# Data set on crystals of space group Cmcm, with maximum atomic spin moment, density of states near the Fermi level and degree of spin polarisation near the Fermi level

The values below were calculated, not measured. They cover maximum atomic spin moment, density of states near the Fermi level and degree of spin polarisation near the Fermi level for 7 crystals of space group Cmcm and were obtained with PBE in VASP.

```
crystal   max. spin moment of an atom (μB)  DOS within 0.2 eV of the Fermi level (states/eV per atom)  degree of spin polarisation (%)
VSnH3                                 1.39                                                       0.36                            40.49
MnNi2Ge2                              3.48                                                       0.44                             6.37
HfVH3                                 0.53                                                       0.53                            24.83
LaCrGe2                               3.18                                                       0.56                             9.82
FeB                                   1.45                                                       0.77                            44.25
Co4Pd                                 1.79                                                       0.88                            66.49
NdGa                                  3.16                                                       2.48                            52.81
```

Of the crystals listed, NdGa had the highest density of states near the Fermi level, 2.48 states/eV per atom, and VSnH3 the lowest density of states near the Fermi level, 0.36 states/eV per atom. Where the degree of spin polarisation near the Fermi level was higher, the density of states near the Fermi level was mostly higher too. The comparison of VSnH3 with LaCrGe2 ran the other way. With 40.49 % against 9.82 %, VSnH3 had the higher degree of spin polarisation near the Fermi level, yet its density of states near the Fermi level of 0.36 states/eV per atom was lower than the 0.56 states/eV per atom of LaCrGe2.